I calculated the volume per atom and density of 16 crystals of space group Fm-3m with PET-OMAD-S, using UPET, and collected the results in the following table. Unlike the other columns, the mean atomic mass did not come from the calculations, since it follows from the formula alone.

```
crystal,mean atomic mass (u),volume per atom (Å³),density (g/cm³)
LiMg3,20.0,21.25,1.56
Mg6SiTe2C,44.1,20.97,3.49
K2GaAgCl6,46.8,24.89,3.13
VCr3,51.7,11.47,7.49
NaW2O6,54.1,12.60,7.13
AlCu3,54.4,11.99,7.53
Li3Hg,55.4,16.78,5.48
Ba2LiOsO6,56.8,12.99,7.26
KTlF3,60.1,20.89,4.78
Ba2TaBiO6,76.1,15.76,8.02
Cs2NaScBr6,81.3,33.14,4.07
Rb3Sb,94.5,41.86,3.75
Cs2AgSbBr6,97.5,34.02,4.76
Au3Sn,177.4,18.62,15.82
TaW3,183.1,16.09,18.90
Ta3Au,185.0,17.30,17.75
```

Crystals with a higher density tended to have a smaller volume per atom. This did not hold for Au3Sn and NaW2O6. The density of Au3Sn was higher, 15.82 g/cm³ against 7.13 g/cm³, yet its volume per atom was larger, 18.62 Å³ against 12.60 Å³. Although Au3Sn had the larger volume per atom, it was denser than NaW2O6 because its atoms were heavier on average, 177.4 u against 54.1 u. Another exception was TaW3 compared with VCr3. With 18.90 g/cm³, TaW3 had the higher density (against 7.49 g/cm³ for VCr3), yet we obtained a larger volume per atom for TaW3, 16.09 Å³ against 11.47 Å³. The higher density of TaW3 came from its heavier atoms. Its mean atomic mass was 183.1 u, compared with 51.7 u for VCr3, and this outweighed its larger volume per atom. The volume per atom ranged from 11.47 Å³ for VCr3 to 41.86 Å³ for Rb3Sb. For the 3 crystals that contain oxygen, the mean volume per atom came to 13.78 Å³, compared with 22.25 Å³ for all the others.